Below are the maximum gap near the Fermi level and outward shift of the neighbours of 10 point defects in crystals that contain lithium. The values come from PBE calculations done in GPAW, not from measurement.

\begin{tabular}{lrrrr}
\hline
crystal & crystal structure & defect & max. gap near the Fermi level (eV) & mean outward shift of neighbours (Å) \\
\hline
LiH & rock salt & Li vacancy, cell of 53 atoms & 3.1 & 0.13 \\
Li4BrCl3 & R-3m & Cl-on-Br antisite, cell of 32 atoms & 5.2 & -0.07 \\
Li2ReCl6 & – & Re vacancy, sheet, cell of 35 atoms & 0.4 & 0.40 \\
Li5PCl2 & P2/m & Li vacancy (site 3 of 5), cell of 31 atoms & 1.8 & -0.15 \\
LiGaSe2 & R3m & Se vacancy (next to 3 Ga and 1 Li), cell of 27 atoms & 0.9 & -0.13 \\
KLi2PS4 & I-42m & Li-on-P antisite, cell of 32 atoms & 2.0 & -0.08 \\
LiI & wurtzite & Li vacancy, −1.2\% biaxial strain in the (0001) plane, cell of 35 atoms & 4.3 & 0.00 \\
NaLiBrCl & R3m & Br vacancy, cell of 27 atoms & 3.5 & -0.02 \\
LiBeAs & P4/nmm & Be vacancy, cell of 47 atoms & 1.1 & 0.02 \\
LiInTe2 & I-42d & Te vacancy, cell of 31 atoms & 1.1 & 0.02 \\
\hline
\end{tabular}

Sorting by the maximum gap near the Fermi level does not put the outward shift of the neighbours in any recognisable order here. At the top of the range in outward shift of the neighbours sits the Re vacancy in Li2ReCl6 with 0.40 Å, and at the bottom the Li vacancy in Li5PCl2 with -0.15 Å.